The table below lists the band gap, ionisation energy and electron affinity of 6 sheets that contain iodine, all calculated with r2SCAN+D3(BJ) in VASP. The structures used here were relaxed beforehand with PBE+D3(BJ).

```
crystal          form  band gap (eV)  ionisation energy (eV)  electron affinity (eV)
MgI2         3 layers          4.186                     6.7                    2.46
CdGeI6       2 layers          0.320                     6.3                    5.96
BiSbI6       2 layers          2.486                     6.4                    3.87
NdIO     single layer          1.638                     6.5                    4.87
PbI2         2 layers          2.869                     6.5                    3.65
SnPb3I8  single layer          2.562                     6.2                    3.63
```

Looking at band gap and electron affinity side by side, most crystals with a larger band gap show a smaller electron affinity. One exception is PbI2. Its band gap is larger than that of SnPb3I8 (2.869 eV against 2.562 eV), yet its electron affinity is larger (3.65 eV against 3.63 eV). Among the crystals in the table, CdGeI6 has the largest electron affinity at 5.96 eV, and MgI2 has the smallest at 2.46 eV.